This entry covers 9 crystals that contain selenium. Their minimum direct gaps come from LDA calculations run in GPAW. Before these calculations, all structures had been relaxed with PBE. Unlike the other columns, the mean atomic mass is not computed but simply read off from the formula.

| crystal | structure | mean atomic mass (u) | minimum direct gap (eV) |
|---|---|---|---|
| Pb3SeS2 | I4/mmm | 127.45 | 0.3 |
| Li4PbSe2I2 | P4/mmm | 71.86 | 0.8 |
| ScSb3Te3Se3 | Cm | 102.99 | 0.9 |
| AlAgSe2 | I-42d | 73.20 | 0.9 |
| MgZnSe2 | P3m1 | 61.91 | 1.3 |
| Na3SbSe3 | P2_13 | 61.09 | 2.0 |
| Na3YMgSe4 | P-43m | 55.34 | 2.1 |
| Na3SrYSe4 | P-43m | 62.38 | 2.3 |
| Mg8SeS7 | P3m1 | 31.11 | 2.4 |

Crystals with a larger minimum direct gap mostly have a lower mean atomic mass. Na3SrYSe4 does not fit this tendency. Its minimum direct gap is larger than that of Na3SbSe3 (2.3 eV against 2.0 eV), yet its mean atomic mass is higher (62.38 u against 61.09 u).

For the 3 crystals that contain sodium, the mean minimum direct gap is 2.1 eV, while the other crystals average 1.1 eV. Looking at the minimum direct gap, Pb3SeS2 is at the low end of the table with 0.3 eV and Mg8SeS7 at the high end with 2.4 eV.